Calculations with PBE in GPAW 26.7.0 provided the lattice parameter a and Fermi velocity of the 7 crystals of space group Pmm2 that contain sulfur in the table. The mean atomic mass is not a calculated result but follows directly from the chemical formula.

| crystal | a (Å) | mean atomic mass (u) | mean Fermi velocity (×10⁵ m/s) |
|---|---|---|---|
| KTiSO | 3.4992 | 33.76 | 1.79 |
| InCuSO | 3.7194 | 56.61 | 2.21 |
| ZrCrS2 | 3.3291 | 51.84 | 2.49 |
| Hf2SN | 3.1315 | 100.76 | 3.56 |
| ZrSbS2 | 3.2949 | 69.28 | 3.87 |
| ZrMoS2 | 3.3120 | 62.82 | 3.96 |
| ZrWS2 | 3.2985 | 84.80 | 4.63 |

The mean atomic mass tends to decrease as the lattice parameter a increases: crystals whose lattice parameter a is larger mostly have a lower mean atomic mass. One deviation concerns InCuSO and KTiSO: with 3.7194 Å against 3.4992 Å, InCuSO has the larger lattice parameter a, yet its mean atomic mass, 56.61 u, is higher than the 33.76 u of KTiSO. The largest lattice parameter a in the table is found for InCuSO, with 3.7194 Å. The smallest lattice parameter a is that of Hf2SN, with 3.1315 Å.